# Films with (110) faces, with calculated mean nearest-neighbour distance and surface energy

Calculations with PET-OMat-S in UPET 0.3.1 gave the mean nearest-neighbour distance and surface energy of the 16 films with (110) faces listed here.

| crystal | crystal structure | film | mean nearest-neighbour distance (Å) | surface energy (J/m²) |
|---|---|---|---|---|
| BN(110) | zinc blende | 5.1 Å | 1.488 | 2.74 |
| Y2Si2O7(110) | C2/m | 16.1 Å | 1.751 | 0.93 |
| MgF2(110) | rutile | 13.1 Å | 1.978 | 0.63 |
| Nb2CrWN2(110) | P4mm | 8.7 Å | 2.080 | 1.81 |
| CuInS2(110) | I-42d | 5.9 Å | 2.302 | 0.40 |
| NiPtSiGe(110) | Pmm2 | 9.5 Å | 2.379 | 0.54 |
| CoNi2Cu2(110) | I4/mmm | 3.5 Å | 2.386 | 2.02 |
| CdCoIrSi(110) | P4mm | 4.0 Å | 2.430 | 1.45 |
| NiPdGe2(110) | Pmm2 | 9.7 Å | 2.463 | 0.61 |
| Al2Fe(110) | I4/mmm | 4.2 Å | 2.476 | 1.61 |
| ZnNi(110) | P4/mmm | 9.6 Å | 2.487 | 1.59 |
| TiSnSe4(110) | Imma | 5.3 Å | 2.499 | 0.19 |
| Al3CoPtIr(110) | P4mm | 8.1 Å | 2.521 | 1.67 |
| HgRu2Si(110) | P4/mmm | 8.3 Å | 2.564 | 1.41 |
| MoSiGe(110) | I4mm | 11.5 Å | 2.588 | 1.66 |
| AlSb(110) | zinc blende | 6.5 Å | 2.687 | 0.55 |

The mean nearest-neighbour distance ranged from 1.488 Å for BN(110) to 2.687 Å for AlSb(110). In these data, the mean nearest-neighbour distance did not follow the surface energy in any recognisable way.